# Calculated band gap, density of states near the Fermi level, mean nearest-neighbour distance and layer spacing for sheets that contain sulfur

Below are the band gap, density of states near the Fermi level, mean nearest-neighbour distance and layer spacing of 10 sheets that contain sulfur. The calculations used rev-vdW-DF2 as implemented in VASP.

| crystal | form | band gap (eV) | DOS within 0.2 eV of the Fermi level (states/eV per atom) | mean nearest-neighbour distance (Å) | layer spacing (Å) |
|---|---|---|---|---|---|
| Sn2TeSe2S | 2 layers | 0.0 | 0.17 | 2.7165 | 6.18 |
| GeSb2S4 | turned 180°, S over Ge | 0.0 | 0.13 | 2.6574 | 12.83 |
| ZrSnSe2S2 | 2 layers | 0.0 | 0.18 | 2.5990 | 6.05 |
| GaIn2SeS3 | 2 layers | 0.0 | 0.43 | 2.4796 | 12.85 |
| NbW3Se4S4 | 2 layers | 0.0 | 0.39 | 2.4632 | 6.29 |
| ReWS4 | 2 layers | 0.0 | 0.47 | 2.3989 | 6.18 |
| ReWMoS6 | 2 layers | 0.0 | 0.50 | 2.3951 | 6.13 |
| VS2 | 3 layers | 0.0 | 0.50 | 2.3505 | 5.96 |
| Nb2CS2 | 3 layers | 0.0 | 0.32 | 2.3377 | 8.55 |
| Ni2SeS | 3 layers | 0.0 | 1.20 | 2.2379 | 4.86 |

Sn2TeSe2S has the largest mean nearest-neighbour distance in the table, 2.7165 Å, and Ni2SeS has the smallest mean nearest-neighbour distance, 2.2379 Å. The mean nearest-neighbour distance and the density of states near the Fermi level tend to move in opposite directions: a larger mean nearest-neighbour distance usually comes with a lower density of states near the Fermi level. ReWS4 and Nb2CS2 run counter to this tendency. The mean nearest-neighbour distance of ReWS4 (2.3989 Å) exceeds that of Nb2CS2 (2.3377 Å), whereas the density of states near the Fermi level of ReWS4 (0.47 states/eV per atom) is higher than that of Nb2CS2 (0.32 states/eV per atom).